For 16 crystals that contain phosphorus, the table gives formation energy, mean nearest-neighbour distance and density. The values come from PBE calculations that I run in VASP. I include the mean atomic mass for comparison, but it comes straight from the formula, not from the calculations.

| crystal | structure | formation energy (eV/atom) | mean atomic mass (u) | mean nearest-neighbour distance (Å) | density (g/cm³) |
|---|---|---|---|---|---|
| Ba3CaP2O | P4/mmm | -1.265 | 75.7 | 2.7245 | 3.7 |
| LiPC2O6 | R32 | -1.243 | 15.8 | 1.4743 | 2.6 |
| Na3PSe4 | I-43m | -0.757 | 52.0 | 2.5337 | 3.4 |
| Al2Ga2PN3 | Pmm2 | -0.659 | 33.3 | 1.9898 | 4.2 |
| Ta5P6 | P6_3/mcm | -0.562 | 99.1 | 2.5080 | 9.7 |
| Ni2P | P-62m | -0.493 | 49.5 | 2.2609 | 7.3 |
| AlGaAsP | I2_12_12_1 | -0.461 | 50.7 | 2.4173 | 3.8 |
| Ga3AsP2 | C222 | -0.391 | 57.7 | 2.4044 | 4.4 |
| Ti3P2Te3 | P-62m | -0.331 | 73.5 | 2.7256 | 6.1 |
| Co2Ni2As3P | Pmm2 | -0.306 | 61.4 | 2.3556 | 7.4 |
| In2AsP | Pmn2_1 | -0.231 | 83.9 | 2.6051 | 5.0 |
| In3AsP2 | Cm | -0.230 | 80.2 | 2.5953 | 4.8 |
| In2AsP | P3m1 | -0.223 | 83.9 | 2.6098 | 5.0 |
| Cu2PBr | R3m | -0.021 | 59.5 | 2.2813 | 4.9 |
| SnPbP2 | P2/c | 0.024 | 97.0 | 2.4471 | 5.7 |
| B4Sb3P | P-43m | 0.266 | 54.9 | 2.1235 | 5.5 |

Crystals with a higher mean atomic mass mostly have a larger mean nearest-neighbour distance as well, though not without exception. Against this tendency, Ta5P6 has a higher mean atomic mass than Ti3P2Te3 (99.1 u against 73.5 u) and yet a smaller mean nearest-neighbour distance (2.5080 Å against 2.7256 Å). Of all the crystals here, Ti3P2Te3 comes out with the largest mean nearest-neighbour distance (2.7256 Å), while LiPC2O6 has the smallest (1.4743 Å).

PBE usually gives volumes slightly larger than measured, and so densities slightly too low.